We calculated the minimum direct gaps of 14 crystals that contain scandium with HSE06, using VASP, and list them in the table. All structures had been relaxed with PBE before the properties were calculated with a different method. Unlike the other columns, the mean atomic mass is not calculated but taken from the chemical formula.

```
crystal      structure  minimum direct gap (eV)  mean atomic mass (u)
ScSb3Te3Se3         Cm                    1.246                 103.0
LaScBi2O6           R3                    4.218                  69.8
Ba2ScTaO6         Pmm2                    2.887                  59.7
Y3Sc2InN6         P3m1                    2.104                  46.3
ScGaInN3         P-3m1                    2.312                  45.3
ScGaInN3          P3m1                    2.675                  45.3
Sc2ZrHfO7       Cmc2_1                    4.848                  42.9
Sc2Ga3InN6        P3m1                    2.105                  41.5
Sc2SeO2         I4/mmm                    3.059                  40.2
YScBN3            P3m1                    2.348                  31.1
Sc3GaO6             R3                    6.191                  30.1
Sc3AlO6             R3                    6.333                  25.8
CaSc2Si2O8       P-3c1                    6.355                  24.2
ScAl3N4           P3m1                    4.305                  22.7
```

The minimum direct gap and the mean atomic mass largely run against each other: a larger minimum direct gap usually comes with a lower mean atomic mass. Not every pair fits, however. Compared with Sc2Ga3InN6, LaScBi2O6 has the larger minimum direct gap, 4.218 eV against 2.105 eV, and still its mean atomic mass of 69.8 u is higher than the 41.5 u of Sc2Ga3InN6. Of the crystals in the table, CaSc2Si2O8 has the largest minimum direct gap, at 6.355 eV, while ScSb3Te3Se3 has the smallest, at 1.246 eV.

Calculations of this kind do not tell us whether all of these crystals can actually be made, and some of them exist only on paper.